**Table of computed net spin moment per atom, volume per atom and formation energy for crystals that contain silicon**

The following table presents the net spin moment per atom, volume per atom and formation energy of 9 crystals that contain silicon, as calculated with PBE+U using VASP. The column for mean atomic mass is derived from the composition of each crystal rather than from the calculations.

\begin{tabular}{lrrrrr}
\hline
crystal & structure & mean atomic mass (u) & net moment per atom (μB) & volume per atom (Å³) & formation energy (eV/atom) \\
\hline
Ca2FeSi2O7 & P-42\_1m & 25.3 & 0.0 & 13.5 & -3.10 \\
Sr2CoSi2O7 & P-42\_1m & 33.5 & 0.0 & 14.3 & -3.10 \\
RbNiSiO4 & Pna2\_1 & 33.7 & 0.0 & 16.3 & -2.17 \\
NiAg2Si2O6 & Fdd2 & 38.8 & 0.2 & 13.9 & -2.02 \\
CoCu2SiO4 & Pmn2\_1 & 34.8 & 0.4 & 11.6 & -1.66 \\
Li4Gd7Zn4Si10 & Cmmm & 66.8 & 2.0 & 18.8 & -0.54 \\
Gd2Cu4SiGe3 & P4mm & 81.5 & 0.0 & 17.1 & -0.51 \\
Eu2Co12Si7 & P-6 & 57.5 & 0.5 & 12.9 & -0.43 \\
Gd2Al6Au2Si3 & I4mm & 73.4 & 1.1 & 18.8 & -0.42 \\
\hline
\end{tabular}

The formation energy and the net spin moment per atom vary largely in the same direction: a higher formation energy usually coincides with a larger net spin moment per atom. One deviation concerns Gd2Cu4SiGe3 and NiAg2Si2O6. The formation energy is higher for Gd2Cu4SiGe3, at -0.51 eV/atom against -2.02 eV/atom, but the net spin moment per atom of Gd2Cu4SiGe3, 0.0 μB, is smaller than that of NiAg2Si2O6, 0.2 μB. On average, the net spin moment per atom is 1.0 μB for the 3 crystals that contain gadolinium and 0.2 μB for the others.

Calculations of this kind do not establish whether all of these crystals can be synthesized, and some of them exist only as theoretical structures.